### On the densities of crystals that contain scandium

Calculations with LDA in VASP 6.6.1 were made for 14 crystals that contain scandium, and the densities obtained from them are listed below. The mean atomic mass listed in the table followed from the formula alone, not from the calculations.

```
crystal       structure  mean atomic mass (u)  density (g/cm³)
Y2Sc4AlInN8        Fmmm                    38            5.491
ScInCu2         Heusler                    72            7.811
Lu2ScAlO6         P-6m2                    52            7.379
ScZrNi3Ru3        P-4m2                    77            9.589
La2ScAlO6        P4/mmm                    45            6.359
La2ScMo            Pmm2                   105            7.574
MgSc2ZnAl2O8       Imm2                    26            4.133
Sc2ZrAs2Se2        Pmmm                    70            5.432
Li5ScTeN2        P4/mmm                    26            2.946
Sc2Al3GaN6         P3m1                    27            4.854
ScBiTe2Se           R3m                   118            6.973
Sc2TiZnO6            R3                    30            4.664
La3Sc          P6_3/mmc                   115            6.350
LaScAlBiO6           R3                    52            7.301
```

Of all the crystals listed, ScZrNi3Ru3 had the highest density and Li5ScTeN2 the lowest. Where the mean atomic mass was higher, the density was mostly higher too.

This did not hold for ScBiTe2Se and ScInCu2. The mean atomic mass of ScBiTe2Se was higher (118 u against 72 u), while its density was lower (6.973 g/cm³ against 7.811 g/cm³). ScBiTe2Se turned out less dense than ScInCu2 despite its heavier atoms, because they took up more room. The volumes per atom were 28.01 Å³ and 15.25 Å³, and since density is mass over volume per atom, this accounted for the result.

It is common for LDA to underestimate volumes slightly, so the densities obtained were expected to be slightly high.